For 11 crystals that contain oxygen, we compute the net spin moment per atom and formation energy with PBE, using VASP, and collect the results in the table below.

```json
[
  {"crystal": "La2NiSnO6", "structure": "P2_1/c", "net moment per atom (μB)": 0.200, "formation energy (eV/atom)": -2.383},
  {"crystal": "GdV2BiO8", "structure": "I-4m2", "net moment per atom (μB)": 0.583, "formation energy (eV/atom)": -2.517},
  {"crystal": "TiCrO3", "structure": "R3c", "net moment per atom (μB)": 0.400, "formation energy (eV/atom)": -2.450},
  {"crystal": "Ca2CoReO6", "structure": "I4/m", "net moment per atom (μB)": 0.200, "formation energy (eV/atom)": -2.026},
  {"crystal": "Cr3MoO8", "structure": "Cmmm", "net moment per atom (μB)": 0.666, "formation energy (eV/atom)": -1.961},
  {"crystal": "AlRuBi2O6", "structure": "R3", "net moment per atom (μB)": 0.100, "formation energy (eV/atom)": -1.464},
  {"crystal": "Sc2AlRuO6", "structure": "R3", "net moment per atom (μB)": 0.100, "formation energy (eV/atom)": -2.636},
  {"crystal": "NbVO4", "structure": "Pmma", "net moment per atom (μB)": 0.270, "formation energy (eV/atom)": -2.451},
  {"crystal": "Ca4Mn2Al2O11", "structure": "P4/mmm", "net moment per atom (μB)": 0.317, "formation energy (eV/atom)": -2.559},
  {"crystal": "V5O12", "structure": "C2", "net moment per atom (μB)": 0.059, "formation energy (eV/atom)": -2.294},
  {"crystal": "HfV2MoO8", "structure": "P2", "net moment per atom (μB)": 0.329, "formation energy (eV/atom)": -2.467}
]
```

At 0.666 μB, the net spin moment per atom of Cr3MoO8 is the largest net spin moment per atom in the table. The smallest net spin moment per atom belongs to V5O12, with 0.059 μB. We find no clear connection between the formation energy and the net spin moment per atom of these crystals. With a formation energy of -2.517 eV/atom for GdV2BiO8 and -2.559 eV/atom for Ca4Mn2Al2O11, the two crystals are almost equal in this respect, yet the net spin moment per atom is 0.583 μB for GdV2BiO8 and 0.317 μB for Ca4Mn2Al2O11.

Whether all of these crystals can be made is a question these calculations do not answer, and some of them exist only on paper.